## Computed density of states near the Fermi level and maximum atomic spin moment across single layers

Each row below is one of 12 single layers, with its density of states near the Fermi level and maximum atomic spin moment as calculated by CP2K 2026.2 using LDA.

| crystal | DOS within 0.2 eV of the Fermi level (states/eV per atom) | max. spin moment of an atom (μB) |
|---|---|---|
| Cd2FeO6 | 1.105 | 0.000 |
| ZrTiBi2Br2 | 0.637 | 0.000 |
| V2Se3S | 0.696 | 0.470 |
| V3Se4S2 | 0.599 | 0.644 |
| CoO2 | 0.690 | 0.764 |
| MnFeTe2 | 0.565 | 2.420 |
| CrSe2 | 0.825 | 2.603 |
| MnSiS3 | 0.418 | 2.632 |
| MnS2 | 0.378 | 2.878 |
| Cr3S4 | 0.519 | 3.308 |
| Cr3Se4 | 0.476 | 3.837 |
| Cr3Te4 | 0.505 | 4.014 |

The maximum atomic spin moment mostly runs against the density of states near the Fermi level: when the density of states near the Fermi level is higher, the maximum atomic spin moment is usually smaller. An example that goes the other way: the density of states near the Fermi level of CrSe2 (0.825 states/eV per atom) is higher than that of ZrTiBi2Br2 (0.637 states/eV per atom), and still CrSe2 has a larger maximum atomic spin moment, 2.603 μB compared with 0.000 μB. Of the crystals in the table, 3 contain manganese. Their mean density of states near the Fermi level is 0.454 states/eV per atom, while the rest average 0.672 states/eV per atom. The highest density of states near the Fermi level in this set belongs to Cd2FeO6 (1.105 states/eV per atom). The lowest belongs to MnS2 (0.378 states/eV per atom).